**Maximum zone-centre phonon frequency without LO shift, mean nearest-neighbour distance and formation energy of crystals that contain silicon**

This table gives calculated values of the maximum zone-centre phonon frequency without LO shift, mean nearest-neighbour distance and formation energy for 14 crystals that contain silicon. All calculations were carried out with PET-OMat-S in UPET 0.3.1.

| crystal | max. phonon at Γ, no LO shift (cm⁻¹) | mean nearest-neighbour distance (Å) | formation energy (eV/atom) |
|---|---|---|---|
| Si4GeSnN8 (Pm) | 1046 | 1.7715 | -0.67 |
| ZrSi4C5 (P3m1) | 868 | 1.9288 | -0.10 |
| NbSi5C6 (P3m1) | 857 | 1.9183 | -0.11 |
| Si4SnPbC4 (P3m1) | 836 | 2.0119 | 0.29 |
| TaSi5SnC5 (P3) | 758 | 1.9939 | 0.38 |
| Ti3FeSi4 (R3) | 449 | 2.4742 | -0.48 |
| NaLaSi4 (Pmmm) | 447 | 2.6182 | -0.23 |
| TaMo2Si6 (C222) | 417 | 2.5506 | -0.45 |
| Co4Si3Ge (Pm) | 402 | 2.2948 | -0.42 |
| Co3Ni2Si10 (C2/m) | 388 | 2.3149 | -0.44 |
| NiPtSi3 (P3m1) | 340 | 2.3465 | -0.27 |
| TiCoNiSi3 (R3m) | 339 | 2.3438 | -0.52 |
| CaGa2Si2 (P4mm) | 312 | 2.6481 | -0.05 |
| Co4SiGe7 (C2) | 290 | 2.4419 | -0.18 |

As the maximum zone-centre phonon frequency without LO shift becomes higher, the mean nearest-neighbour distance mostly becomes smaller, with some exceptions. The trend does not hold everywhere. Compare NaLaSi4 and TiCoNiSi3, with a maximum zone-centre phonon frequency without LO shift of 447 cm⁻¹ and 339 cm⁻¹ respectively. Although NaLaSi4 has the higher maximum zone-centre phonon frequency without LO shift, its mean nearest-neighbour distance of 2.6182 Å is larger than the 2.3438 Å found for TiCoNiSi3. Of the crystals in the table, CaGa2Si2 has the largest mean nearest-neighbour distance (2.6481 Å) and Si4GeSnN8 the smallest mean nearest-neighbour distance (1.7715 Å).